The table lists volume per atom and density for 8 crystals of space group P6_3/mmc, calculated with SevenNet-l3i5 in SevenNet 0.13.0.

```
crystal	volume per atom (Å³)	density (g/cm³)
LaAlSe3	28.2	4.741
KZnAs	27.5	3.608
Mg3Au	20.5	5.463
NaBiO2	19.4	5.651
CoRu2	13.1	11.022
MnAlNi	12.3	6.346
Ni3As	11.6	9.011
Ta2Al3C4	11.3	7.986
```

Crystals with a larger volume per atom mostly have a lower density. An exception appears with CoRu2 (volume per atom 13.1 Å³, density 11.022 g/cm³) and Ta2Al3C4 (volume per atom 11.3 Å³, density 7.986 g/cm³): the crystal with the larger volume per atom, CoRu2, has the higher density. Density is mean atomic mass over volume per atom, so the heavier atoms of CoRu2 (87.0 u against 54.5 u for Ta2Al3C4) make it denser than Ta2Al3C4 despite its larger volume per atom. No crystal here exceeds the density of CoRu2, which is 11.022 g/cm³, and none falls below that of KZnAs, which is 3.608 g/cm³.